Here are 8 crystals of two elements with their maximum atomic spin moment, degree of spin polarisation near the Fermi level, Fermi velocity and density of states near the Fermi level. The values come from PBEsol calculations run in GPAW. Before these calculations, the structures had been relaxed with PBE.

```
crystal,structure,max. spin moment of an atom (μB),degree of spin polarisation (%),mean Fermi velocity (×10⁵ m/s),DOS within 0.2 eV of the Fermi level (states/eV per atom)
AlCo3,Cu3Au type,1.32,83,1.52,1.612
FeSi,rock salt,1.35,62,2.52,1.469
Co3Cu,Cu3Au type,1.73,74,2.84,1.134
FeCo,WC type,2.37,58,2.24,1.557
FeNi,P4/nmm,2.51,41,3.02,0.919
FeRh,CsCl type,3.14,79,2.95,1.017
FePd3,I4/mmm,3.20,43,2.98,0.748
MnPd,NiAs type,3.70,46,4.70,0.687
```

MnPd has the largest maximum atomic spin moment in the table at 3.70 μB, and AlCo3 the smallest at 1.32 μB. On the whole, density of states near the Fermi level goes down as maximum atomic spin moment goes up: where the maximum atomic spin moment is larger, the density of states near the Fermi level tends to be lower. This does not hold for FeCo and FeSi, though: the maximum atomic spin moment of FeCo is larger (2.37 μB compared with 1.35 μB), yet its density of states near the Fermi level is higher than that of FeSi (1.557 states/eV per atom compared with 1.469 states/eV per atom).